Table of mean nearest-neighbour distance, work function and surface energy for a set of films with (110) faces

The table below lists the mean nearest-neighbour distance, work function and surface energy of 12 films with (110) faces, as calculated with PBEsol in VASP 6.6.1.

| crystal | crystal structure | film | mean nearest-neighbour distance (Å) | work function (eV) | surface energy (J/m²) |
|---|---|---|---|---|---|
| Sr(110) | bcc | 9.9 Å | 3.9656 | 2.53 | 0.4 |
| EuZn3(110) | Fm-3m | 4.7 Å | 2.6790 | 2.84 | 0.8 |
| Al2CuAg(110) | P4mm | 7.9 Å | 2.6159 | 4.40 | 1.2 |
| ZrHfSi2(110) | P4/mmm | 8.0 Å | 2.6211 | 4.62 | 1.3 |
| CuPtO2(110) | Pmna | 6.6 Å | 1.9173 | 5.12 | 1.4 |
| Cr2In(110) | I4/mmm | 8.5 Å | 2.3470 | 4.70 | 1.6 |
| Al2CuRu(110) | P4/mmm | 6.4 Å | 2.5479 | 4.80 | 1.9 |
| Co2Ag(110) | I4/mmm | 7.5 Å | 2.3917 | 4.64 | 1.9 |
| TiAlCoRh(110) | P4mm | 4.2 Å | 2.4151 | 4.64 | 2.0 |
| TiNbRu2(110) | Heusler | 8.7 Å | 2.5950 | 4.55 | 2.4 |
| Ni(110) | fcc | 11.0 Å | 2.3944 | 4.63 | 2.7 |
| Rh(110) | fcc | 13.4 Å | 2.6117 | 4.78 | 2.8 |

In general, the larger the mean nearest-neighbour distance, the smaller the work function, with some exceptions. This does not hold for Rh(110) and Ni(110). The mean nearest-neighbour distance is 2.6117 Å for Rh(110) and 2.3944 Å for Ni(110), while the work function is 4.78 eV and 4.63 eV, so the work function of Rh(110) is larger. The largest work function in the table belongs to CuPtO2(110) (5.12 eV), the smallest to Sr(110) (2.53 eV).